Listed below are 9 crystals that contain yttrium with their formation energy, volume per atom and maximum atomic spin moment. All values were computed with PBE+U using VASP 6.6.1.

| crystal | structure | formation energy (eV/atom) | volume per atom (Å³) | max. spin moment of an atom (μB) |
|---|---|---|---|---|
| YCr4Ni3O12 | Im-3 | −2.02 | 10.13 | 2.81 |
| Ca2YMn3O8 | P4/mmm | −2.70 | 12.45 | 4.07 |
| K3YV2O8 | P-3m1 | −2.74 | 17.18 | 0.00 |
| Sr2YCr3O8 | P4/mmm | −2.82 | 12.75 | 2.84 |
| LaY3Mn4O12 | P-42m | −2.92 | 11.73 | 3.95 |
| Y4TiFe2O10 | I4/mmm | −2.94 | 12.16 | 4.08 |
| KYVO4 | Pbcm | −2.97 | 13.70 | 1.00 |
| YMgV2O6 | P2_1 | −3.00 | 10.93 | 1.85 |
| Y2MnO4 | Cmce | −3.23 | 13.79 | 4.54 |

No crystal in the table exceeds YCr4Ni3O12 in formation energy (−2.02 eV/atom), and none falls below Y2MnO4 (−3.23 eV/atom). The data show no systematic dependence of formation energy on volume per atom.